### Calculated minimum direct gap and electron affinity for films with (10-11) faces

We have now calculated the minimum direct gap and electron affinity for 9 films with (10-11) faces, using HSE06 in VASP, and the results are collected in the table. The crystal structures were relaxed beforehand with PBEsol.

<table>
<tr><th>crystal</th><th>crystal structure</th><th>film</th><th>minimum direct gap (eV)</th><th>electron affinity (eV)</th></tr>
<tr><td>Ag6TeO6(10-11)</td><td>R-3</td><td>10.0 Å</td><td>1.27</td><td>5.12</td></tr>
<tr><td>Mg3P2(10-11)</td><td>P-3m1</td><td>12.5 Å</td><td>2.15</td><td>3.89</td></tr>
<tr><td>SiO2(10-11)</td><td>–</td><td>14 Å, O at the surface</td><td>3.93</td><td>4.17</td></tr>
<tr><td>Si6SeO11(10-11)</td><td>–</td><td>14 Å, Se at the surface</td><td>2.52</td><td>4.31</td></tr>
<tr><td>Si6SO11(10-11)</td><td>–</td><td>14 Å, S at the surface</td><td>2.39</td><td>4.86</td></tr>
<tr><td>Na3Sb(10-11)</td><td>P6_3/mmc</td><td>8.3 Å</td><td>0.82</td><td>2.27</td></tr>
<tr><td>TiO2(10-11)</td><td>P6_222</td><td>7.8 Å</td><td>5.23</td><td>3.88</td></tr>
<tr><td>Ge(10-11)</td><td>P6_3/mmc</td><td>7.7 Å, H-capped</td><td>1.68</td><td>3.21</td></tr>
<tr><td>TiZnO3(10-11)</td><td>R-3</td><td>8.4 Å</td><td>4.46</td><td>3.35</td></tr>
</table>

The electron affinity and the minimum direct gap don't seem to be connected in any clear way here.